## Computed density and volume per atom for crystals that contain carbon

We calculated the density and volume per atom of 8 crystals that contain carbon with LDA, using GPAW, and collected the results in the table below. Unlike the other columns, the mean atomic mass needs no calculation. The formula gives it.

```
crystal             density (g/cm³)  mean atomic mass (u)  volume per atom (Å³)
MoC (NiAs type)               8.927                    54                  10.0
Ti2GeSnC2 (P3m1)              5.419                    52                  15.9
Hf3CN2 (P-3m1)               13.908                    96                  11.5
Zr2Si4Ge3C3 (P3m1)            4.810                    46                  15.8
CaC2 (C2/m)                   2.354                    21                  15.1
TaWMo2C4 (P3m1)              12.267                    76                  10.2
HfTiC2 (P3m1)                 8.003                    63                  13.0
Ge7C (P-43m)                  5.607                    65                  19.3
```

Ordering the crystals by rising density puts them roughly in order of falling volume per atom. The tendency does not hold for Ge7C and CaC2. With 5.607 g/cm³, Ge7C has a higher density than CaC2 (2.354 g/cm³), while its volume per atom, 19.3 Å³, is larger than that of CaC2 (15.1 Å³). Heavier atoms make Ge7C the denser crystal, even though its volume per atom is larger than that of CaC2. On average they weigh 65 u, compared with 21 u for CaC2. Hf3CN2 and MoC break the pattern too. With 13.908 g/cm³, Hf3CN2 has the higher density of the two, while MoC has 8.927 g/cm³. Even so, Hf3CN2 has the larger volume per atom: 11.5 Å³, compared with 10.0 Å³ for MoC. The mean atomic mass explains it. For Hf3CN2 it is 96 u, for MoC only 54 u, so Hf3CN2 ends up denser despite its larger volume per atom. The range of volume per atom runs from 10.0 Å³ for MoC up to 19.3 Å³ for Ge7C. In the table, 3 crystals contain germanium. Their mean volume per atom is 17.0 Å³, compared with 12.0 Å³ for the rest.